Using GPAW with PBEsol, we computed the density of states near the Fermi level and formation energy of 9 crystals that contain antimony. The table summarizes the results. Mean atomic mass is set by the formula alone and is not a calculated quantity.

| crystal | DOS within 0.2 eV of the Fermi level (states/eV per atom) | mean atomic mass (u) | formation energy (eV/atom) |
|---|---|---|---|
| Sc6CdB2Sb (P4/mmm) | 0.7 | 53 | -0.48 |
| Mn2Zn2SbAs (P4mm) | 0.7 | 73 | 0.06 |
| CdAuSb (half-Heusler) | 0.3 | 144 | -0.12 |
| Zn3SbP (Pmm2) | 0.2 | 70 | 0.00 |
| SrCu2Sb2 (P4/nmm) | 0.3 | 92 | -0.47 |
| SrCd2SbP (P3m1) | 0.0 | 93 | -0.53 |
| CaZn2BiSb (Pmmm) | 0.4 | 100 | -0.03 |
| In2Au3Pd2Sb3 (P2/m) | 0.4 | 140 | -0.13 |
| ZrNi2Sb (Heusler) | 0.4 | 83 | -0.48 |

The highest formation energy in the table belongs to Mn2Zn2SbAs (0.06 eV/atom), the lowest to SrCd2SbP (-0.53 eV/atom). Within this set, density of states near the Fermi level and formation energy appear unrelated. For the 3 crystals that contain zinc, the mean formation energy is 0.01 eV/atom, compared with -0.37 eV/atom for all other entries.